Screening of crystals of three elements: formation energy and mean nearest-neighbour distance

The table below lists the formation energy and mean nearest-neighbour distance of 15 crystals of three elements, calculated with PET-OMAD-S in UPET.

| crystal | formation energy (eV/atom) | mean nearest-neighbour distance (Å) |
|---|---|---|
| Hf3Al4C6 (R-3m) | −0.51 | 2.11 |
| ZnCdSe2 (R-3m) | −0.44 | 2.69 |
| Zn4HgAs3 (P4/mmm) | 0.01 | 2.62 |
| Au2Ge2Te5 (P-3m1) | −0.07 | 2.87 |
| Al4As3N (Cmmm) | −0.19 | 2.31 |
| TiPtSi2 (Pm) | −0.61 | 2.49 |
| ZrTa2C3 (P2/m) | −0.81 | 2.24 |
| Re3S3N2 (P-62m) | 0.55 | 2.23 |
| TaNbBi2 (Pc) | 0.36 | 2.84 |
| Nb5C2N3 (Immm) | −0.99 | 2.18 |
| SiGe2Sn (P3m1) | 0.07 | 2.49 |
| CsCuS2 (Cmcm) | −0.59 | 2.50 |
| AlIn3As4 (Cm) | −0.25 | 2.55 |
| Ca2AgSn (Amm2) | −0.49 | 3.06 |
| Si3Ge2C5 (R3m) | 0.00 | 1.91 |

Among the crystals in the table, Ca2AgSn has the largest mean nearest-neighbour distance, at 3.06 Å, and Si3Ge2C5 has the smallest mean nearest-neighbour distance, at 1.91 Å. No clear relation between mean nearest-neighbour distance and formation energy is apparent in this table. A comparison of SiGe2Sn and CsCuS2 shows that a nearly equal mean nearest-neighbour distance (2.49 Å, 2.50 Å) can go with a clearly different formation energy (0.07 eV/atom, −0.59 eV/atom).